Table of density of states near the Fermi level and defect formation energy, point defects in crystals that contain tin

This table covers 18 point defects in crystals that contain tin. The columns give density of states near the Fermi level and defect formation energy, calculated with LDA in CP2K 2026.2.

| crystal | crystal structure | defect | DOS within 0.4 eV of the Fermi level (states/eV per atom) | defect formation energy (eV) |
|---|---|---|---|---|
| TiSnTe2S2 | P3m1 | Ti vacancy, cell of 23 atoms | 0.4 | 4.14 |
| TiSnTe4 | P2/m | Ti vacancy, cell of 23 atoms | 0.6 | 3.33 |
| Cu3Sn | P6_3/mmc | N interstitial, cell of 25 atoms | 0.3 | 1.97 |
| SnGeSiC | P3m1 | Ge-on-Sn antisite, cell of 36 atoms | 0.1 | 0.21 |
| Si4Ge5Sn | R3m | Si vacancy (site 1 of 4), cell of 29 atoms | 0.2 | 2.70 |
| SnTeS | P3m1 | H interstitial, cell of 25 atoms | 0.4 | 0.20 |
| GeSnSe4 | P-3m1 | Ge-on-Sn antisite, cell of 36 atoms | 0.3 | 0.55 |
| SnTe2 | Fd-3m | Te vacancy, cell of 23 atoms | 0.5 | 0.41 |
| TiSnSe4 | P-3m1 | Ti vacancy, cell of 23 atoms | 0.3 | 5.17 |
| Sn2Te2SeS | P3m1 | Sn-on-Te antisite (site 2 of 2), cell of 24 atoms | 0.4 | -0.01 |
| Ge2Sn | P-3m1 | Sn vacancy, cell of 23 atoms | 0.3 | 2.72 |
| Si3Sn | P-6m2 | Sn vacancy, cell of 31 atoms | 0.2 | 2.18 |
| GeSn3 | P2/m | Ge-on-Sn antisite (next to 2 Ge and 2 Sn), cell of 32 atoms | 0.1 | 0.06 |
| SnO | P4/nmm | O vacancy, cell of 31 atoms | 0.1 | 4.10 |
| Ag4SnBi | F-43m | H interstitial, cell of 25 atoms | 0.3 | 0.17 |
| Si5Ge2SnC4 | Cm | Si vacancy (site 2 of 5), cell of 23 atoms | 0.2 | -0.19 |
| GeSn | P3m1 | Cu interstitial, cell of 25 atoms | 0.1 | 1.56 |
| SiGeSn | P3m1 | Sn vacancy (next to 4 Ge), cell of 23 atoms | 0.3 | 2.44 |

The defect formation energy is highest for the Ti vacancy in TiSnSe4 (5.17 eV) and lowest for the Si vacancy in Si5Ge2SnC4 (-0.19 eV). In this table, the defect formation energy does not follow the density of states near the Fermi level in any clear way.

We consider neutral defects only. The reference for exchanged atoms is the pure elements.